# Mean nearest-neighbour distance, formation energy and density for a set of crystals of three elements

For 20 crystals of three elements, we calculated the mean nearest-neighbour distance, formation energy and density with WC as implemented in SIESTA. The calculations do not provide the mean atomic mass. It is obtained from the formula of each crystal.

| crystal | mean nearest-neighbour distance (Å) | mean atomic mass (u) | formation energy (eV/atom) | density (g/cm³) |
|---|---|---|---|---|
| AgS4I (I4_1/a) | 2.3033 | 60.5 | 0.177 | 3.753 |
| Na4MgCd (I422) | 3.1914 | 38.1 | 0.029 | 2.063 |
| AlCuSn (Ima2) | 2.6483 | 69.7 | -0.034 | 6.673 |
| InAu4Bi (R3) | 2.8767 | 185.3 | -0.044 | 15.154 |
| In4Sb3P (P-4m2) | 2.7436 | 106.9 | -0.068 | 5.463 |
| AsTe2I (Pmma) | 2.8578 | 114.3 | -0.091 | 6.018 |
| TaCo6Mo (P4/mmm) | 2.5021 | 78.8 | -0.164 | 11.479 |
| NiPd2Sb4 (Cm) | 2.6852 | 108.4 | -0.217 | 8.684 |
| Zn3MoN4 (P2_1) | 1.8873 | 43.5 | -0.299 | 5.846 |
| Cd2AsCl (R3m) | 2.5888 | 83.8 | -0.326 | 5.001 |
| Ni3PtGe4 (Pmc2_1) | 2.3753 | 82.7 | -0.346 | 9.734 |
| SnPb3Te4 (Pm-3m) | 3.2176 | 156.3 | -0.374 | 7.793 |
| Na4HgP2 (R-3m) | 2.6938 | 50.6 | -0.384 | 3.243 |
| Pb2SeS (R-3m) | 3.0008 | 131.4 | -0.625 | 7.917 |
| Mg5Cd3S8 (P222) | 2.4710 | 44.7 | -1.210 | 3.148 |
| TaNbN2 (P-3m1) | 2.2175 | 75.5 | -1.379 | 11.693 |
| Sc5AlN6 (P-6m2) | 2.1058 | 28.0 | -2.072 | 3.648 |
| ZnSiO3 (R-3) | 1.8245 | 28.3 | -2.389 | 5.199 |
| NbV3O10 (Amm2) | 1.7266 | 29.0 | -2.418 | 3.287 |
| LaTiO3 (R-3c) | 2.0850 | 47.0 | -3.449 | 6.461 |

SnPb3Te4 shows the largest mean nearest-neighbour distance, 3.2176 Å. At the other end, NbV3O10 has the smallest mean nearest-neighbour distance, 1.7266 Å. The mean atomic mass mostly increases with the mean nearest-neighbour distance, so a larger mean nearest-neighbour distance usually means a higher mean atomic mass.

Na4MgCd and Ni3PtGe4 run against this tendency. Na4MgCd has the larger mean nearest-neighbour distance of the two (3.1914 Å against 2.3753 Å), yet its mean atomic mass is lower (38.1 u against 82.7 u). Despite a similar mean nearest-neighbour distance, 2.8767 Å for InAu4Bi and 2.8578 Å for AsTe2I, the two crystals differ clearly in mean atomic mass: 185.3 u against 114.3 u.